The table lists density and volume per atom for 15 crystals that contain bismuth, calculated with MACE-MPA-0+D3(BJ) in MACE. The mean atomic mass is not a result of the calculations, but follows directly from the chemical formula.

```
crystal        structure  density (g/cm³)  volume per atom (Å³)  mean atomic mass (u)
LiTaAlBiO6          P4mm             7.27                  11.9                  52.0
BiVO4             I4_1/a             6.97                  12.9                  54.0
Bi2TeO6             Cmce             8.59                  13.8                  71.3
Li2NbBiO6           Amm2             4.58                  14.9                  41.2
Sr2TaBiO6           I4/m             7.33                  15.0                  66.1
Ba6Na2BiSbO12        R-3             6.10                  17.2                  63.3
Bi2BrClO2           Imma             7.90                  19.8                  94.2
BiSbS3                Cm             5.85                  24.2                  85.4
CuBiP2Se6          P-31c             5.53                  24.3                  80.8
Bi2Se3              Pnma             7.79                  27.9                 131.0
BiSb3Te4Se2          R3m             6.82                  30.3                 124.3
BiSbTe2Se            R3m             7.12                  31.0                 133.0
BaSrMg4Bi4         P-3m1             5.98                  32.1                 115.8
Bi3SbTe6             R3m             7.55                  33.3                 151.4
BiI3                 R-3             5.89                  41.5                 147.4
```

The volume per atom ranges from 11.9 Å³ for LiTaAlBiO6 to 41.5 Å³ for BiI3. There is a general tendency for a higher mean atomic mass to go with a larger volume per atom. A departure from this pattern is seen for BiVO4 and Li2NbBiO6. Their mean atomic masses are 54.0 u and 41.2 u, so BiVO4 has the higher mean atomic mass, but the volumes per atom are 12.9 Å³ and 14.9 Å³, so the volume per atom of BiVO4 is smaller.